Here we collect 8 films with (110) faces that contain palladium. For each, the maximum atomic spin moment, density of states near the Fermi level and work function were calculated with PBE, using SIESTA 5.4.2. The crystal structures were not relaxed with the same method. That step had already been done with PBEsol.

\begin{tabular}{lrrrrr}
\hline
crystal & crystal structure & film & max. spin moment of an atom (μB) & DOS within 0.2 eV of the Fermi level (states/eV per atom) & work function (eV) \\
\hline
Ni6PdPt(110) & – & 8 Å, Pt at the surface & 0.77 & 1.704 & 5.155 \\
Co2NiPd(110) & Pmmm & 8.3 Å & 1.87 & 1.190 & 4.871 \\
Fe2PdPt(110) & Pmmm & 4.3 Å & 3.06 & 0.820 & 4.803 \\
NiCuPd2(110) & – & 8 Å, Cu at the surface & 0.80 & 1.383 & 4.740 \\
CoNiPd(110) & I4mm & 9.2 Å & 1.99 & 1.215 & 4.556 \\
MnCoNiPd(110) & Pmm2 & 8.5 Å & 3.97 & 0.900 & 4.503 \\
Fe3Pd(110) & Fm-3m & 4.1 Å & 3.00 & 0.945 & 4.413 \\
VMnNiPd(110) & – & 8 Å, V at the surface & 3.58 & 1.107 & 4.210 \\
\hline
\end{tabular}

The maximum atomic spin moment ranges from 0.77 μB for Ni6PdPt(110) up to 3.97 μB for MnCoNiPd(110). There is a general tendency for the density of states near the Fermi level to be lower in crystals whose maximum atomic spin moment is larger. Not every pair follows this. Although CoNiPd(110) has a larger maximum atomic spin moment than Co2NiPd(110) (1.99 μB against 1.87 μB), its density of states near the Fermi level is higher (1.215 states/eV per atom against 1.190 states/eV per atom).